## Transverse speed of sound, Young's modulus and density in a set of crystals that contain cadmium

This entry holds the transverse speed of sound, Young's modulus and density of 10 crystals that contain cadmium, as calculated with PBEsol in VASP 6.6.1.

| crystal | structure | transverse speed of sound (km/s) | Young's modulus (GPa) | density (g/cm³) |
|---|---|---|---|---|
| CdSnPbCl6 | P312 | 1.6 | 28.6 | 4.304 |
| Cd4Te2SeS | R3m | 1.6 | 39.5 | 5.605 |
| MgCdSe2 | Pmc2_1 | 1.8 | 39.9 | 4.502 |
| Mg2Cd2TeS3 | R3m | 2.0 | 43.9 | 4.005 |
| CdPb3Se4 | Pm-3m | 1.9 | 72.5 | 8.079 |
| CdPb3Se2S2 | I4/mmm | 1.9 | 74.7 | 7.743 |
| CdSnP2 | P-4m2 | 2.5 | 76.2 | 4.852 |
| YInCd2O5 | P6_3/mmc | 2.3 | 93.2 | 6.223 |
| Mg3CdO4 | P3m1 | 3.0 | 97.3 | 4.002 |
| HfCd | P4/nmm | 1.8 | 97.3 | 11.724 |

Taking the 4 crystals that contain selenium separately, their mean transverse speed of sound comes to 1.8 km/s, while the others average 2.2 km/s. On the whole, the Young's modulus rises with the transverse speed of sound: where the transverse speed of sound is higher, the Young's modulus is mostly higher too. Mg2Cd2TeS3 and HfCd go against this tendency. Mg2Cd2TeS3 has the higher transverse speed of sound (2.0 km/s against 1.8 km/s), yet its Young's modulus is lower (43.9 GPa against 97.3 GPa).